The density of states near the Fermi level, distance to the site's neighbours and change in volume per atom of point defects in crystals that contain titanium

The entries of the following table give the density of states near the Fermi level, distance to the site's neighbours and change in volume per atom of 9 point defects in crystals that contain titanium, as computed with PBE in VASP.

```
crystal     crystal structure                                             defect  DOS within 0.4 eV of the Fermi level (states/eV per atom)  mean distance to neighbours (Å)  change in volume (%)
TiNiSi                 P4/nmm                                              25% V                                                       0.72                           2.6750                 −1.99
ZrTi2N3                  Immm                         Nb-doped, cell of 30 atoms                                                       0.44                           2.2092                 −0.99
Hf2TiNbN4                P2/m                         Ta-doped, cell of 32 atoms                                                       0.38                           2.2043                 −0.57
ZrTiSi4                  F222                                           16.7% Hf                                                       0.36                           2.7615                 −0.32
TiAs                 P6_3/mmc                         Ta-doped, cell of 32 atoms                                                       0.54                           2.6247                  0.23
TiSi2                    Cmcm  12.5% Ga, +1.5% biaxial strain in the (010) plane                                                       0.30                           2.6484                  0.76
Ti                        fcc                         Hf-doped, cell of 27 atoms                                                       1.69                           2.9470                  1.13
ZrHf2TiSi4                 Pm                         Bi-doped, cell of 32 atoms                                                       0.36                           2.8448                  2.88
Ti3CN2                  P-3m1                         Sn-doped, cell of 24 atoms                                                       0.41                           2.1708                  3.17
```

Within this set, the change in volume per atom of a crystal gives little indication of its density of states near the Fermi level. Among all entries, the highest density of states near the Fermi level is found for Hf-doped Ti and the lowest density of states near the Fermi level for TiSi2 with 12.5% Ga, with values of 1.69 states/eV per atom and 0.30 states/eV per atom respectively.